### Results for crystals of space group P6/mmm: elastic constant C13 and elastic constant C33

For 12 crystals of space group P6/mmm, the elastic constant C13 and elastic constant C33 were calculated with PET-OMat-S, using UPET, and are collected in the table.

```
crystal,C13 (GPa),C33 (GPa)
LuCo5,85.68,245.1
ZrFe6Si6,97.33,386.3
TbYGa4,42.63,75.0
YCo6Ge6,81.47,403.3
HfFe6Si6,87.03,386.9
PrCu3C2,123.40,182.6
ZrTi3B8,117.00,409.2
LaNi3Pb2,65.78,173.1
TiFe6Si6,93.03,372.1
LaYRh6Sn4,91.95,276.3
CrP2,76.47,147.7
NaIn2,17.70,28.4
```

PrCu3C2 shows the highest elastic constant C13 of the table and NaIn2 the lowest. In general, the elastic constant C13 is higher where the elastic constant C33 is higher. One exception is given by YCo6Ge6 and PrCu3C2, with values of elastic constant C33 of 403.3 GPa and 182.6 GPa and values of elastic constant C13 of 81.47 GPa and 123.40 GPa. Here the crystal with the higher elastic constant C33, YCo6Ge6, has the lower elastic constant C13. No monotonic trend in elastic constant C13 is found down the group in the series TiFe6Si6 93.03 GPa, ZrFe6Si6 97.33 GPa, HfFe6Si6 87.03 GPa, in which only one element is varied.